This entry records mean nearest-neighbour distance and surface energy of 17 films that contain nitrogen. The values were calculated with PET-OMAD-S, using UPET.

| crystal | crystal structure | film | mean nearest-neighbour distance (Å) | surface energy (J/m²) |
|---|---|---|---|---|
| YN(110) | rock salt | 8.6 Å | 2.3106 | 2.447 |
| Zr2CN(110) | P4/mmm | 11.6 Å | 2.2433 | 1.579 |
| ZrHfCN(110) | P4/mmm | 9.2 Å | 2.2142 | 1.587 |
| Sc3In2N5(100) | C2/m | 18.4 Å | 2.1905 | 2.411 |
| ScN(110) | rock salt | 4.7 Å | 2.1710 | 3.213 |
| Sc2AlIn3N6(010) | C2/m | 9.6 Å | 2.1195 | 1.844 |
| TaWN2(11-20) | P-6m2 | 7.2 Å | 2.1061 | 2.458 |
| ZrWN2(11-20) | P-6m2 | 7.3 Å | 2.0816 | 1.036 |
| Hf2V2CN3(010) | C2/m | 7.7 Å | 2.0178 | 2.585 |
| HfTi3N4(010) | C2/m | 6.1 Å | 2.0088 | 3.001 |
| ScGa2InN4(11-20) | P3m1 | 8.4 Å | 1.9624 | 1.381 |
| HfVN2(11-20) | P-6m2 | 4.5 Å | 1.9500 | 2.295 |
| ZnGeN2(10-10) | R-3m | 3.5 Å | 1.9071 | 1.662 |
| AlGa2N3(10-10) | P-3m1 | 5.2 Å | 1.8810 | 2.856 |
| AlN(110) | zinc blende | 10.8 Å | 1.8559 | 2.356 |
| AlBN2(11-20) | P3m1 | 7.2 Å | 1.5920 | 1.098 |
| BN(110) | zinc blende | 3.8 Å | 1.4825 | 3.247 |

The data gave no sign of a clear link between mean nearest-neighbour distance and surface energy. Averaged over the 3 crystals that contain zirconium, the surface energy was 1.401 J/m². For the rest it was 2.347 J/m².

Although ScGa2InN4(11-20) and HfVN2(11-20) were close in mean nearest-neighbour distance (1.9624 Å, 1.9500 Å), their surface energy was not: 1.381 J/m² for ScGa2InN4(11-20), 2.295 J/m² for HfVN2(11-20). At the top of the range in surface energy stood BN(110) with 3.247 J/m², and at the bottom ZrWN2(11-20) with 1.036 J/m².